Calculated minimum optical phonon frequency, lattice parameter a and maximum zone-centre phonon frequency without LO shift of crystals of space group R3m that contain antimony

For 6 crystals of space group R3m that contain antimony, the minimum optical phonon frequency, lattice parameter a and maximum zone-centre phonon frequency without LO shift were determined by calculation. The method was vdW-DF-C09 and the code was SIESTA 5.4.2.

```
crystal    min. optical phonon at Γ (cm⁻¹)   a (Å)  max. phonon at Γ, no LO shift (cm⁻¹)
BiSb                                  84.5  4.4638                                   121
BiSbTe3                               43.6  4.3761                                   155
GaSbTe2Se                             45.5  4.0787                                   190
InBSbP                                59.5  3.9405                                   679
LiSbSeO                              -88.8  3.6811                                   348
LiSbSO                                12.7  3.6090                                   355
```

In broad terms, the lattice parameter a tends to be smaller where the maximum zone-centre phonon frequency without LO shift is higher. One exception is InBSbP relative to LiSbSeO. The maximum zone-centre phonon frequency without LO shift is 679 cm⁻¹ for InBSbP and 348 cm⁻¹ for LiSbSeO, but the lattice parameter a of InBSbP, 3.9405 Å, is larger than the 3.6811 Å of LiSbSeO. Values of the lattice parameter a range from 3.6090 Å for LiSbSO to 4.4638 Å for BiSb.

Phonon frequencies reported as negative correspond to imaginary modes, and such modes signify that the structure is unstable in this configuration. The synthesisability of all these crystals cannot be assessed from such calculations, and certain of them are known only as hypothetical structures.